The following table summarizes the density of states near the Fermi level and defect formation energy calculated for 9 point defects in crystals that contain gold, where every calculation used r2SCAN in GPAW.

```
crystal   crystal structure                                                 defect  DOS within 0.4 eV of the Fermi level (states/eV per atom)  defect formation energy (eV)
Ag6AuPd              P4/mmm                    Ag-on-Au antisite, cell of 32 atoms                                                      0.240                           0.2
Ga2Au          antifluorite                       H interstitial, cell of 25 atoms                                                      0.256                           1.0
Ga2InAu2           P6_3/mmc                    Au-on-Ga antisite, cell of 30 atoms                                                      0.319                           0.6
InAuO2                 R-3m                      Au interstitial, cell of 29 atoms                                                      0.072                           2.8
Al2Au          antifluorite                           Al vacancy, cell of 23 atoms                                                      0.332                           1.1
MgAu              CsCl type                    Mg-on-Au antisite, cell of 32 atoms                                                      0.273                          -0.3
Cu3Au            Cu3Au type                    Cu-on-Au antisite, cell of 32 atoms                                                      0.288                           0.1
Mg5Au                   R32  Mg vacancy (next to 2 Au and 10 Mg), cell of 23 atoms                                                      0.341                           0.8
Mg2Au3                P-3m1                    Au-on-Mg antisite, cell of 30 atoms                                                      0.300                           1.7
```

The defect formation energy is highest for the Au interstitial in InAuO2 (2.8 eV) and lowest for the Mg-on-Au antisite in MgAu (-0.3 eV). The density of states near the Fermi level does not follow the defect formation energy in any evident way across this set.

Defect energies are for neutral defects and for atoms exchanged with the pure elements.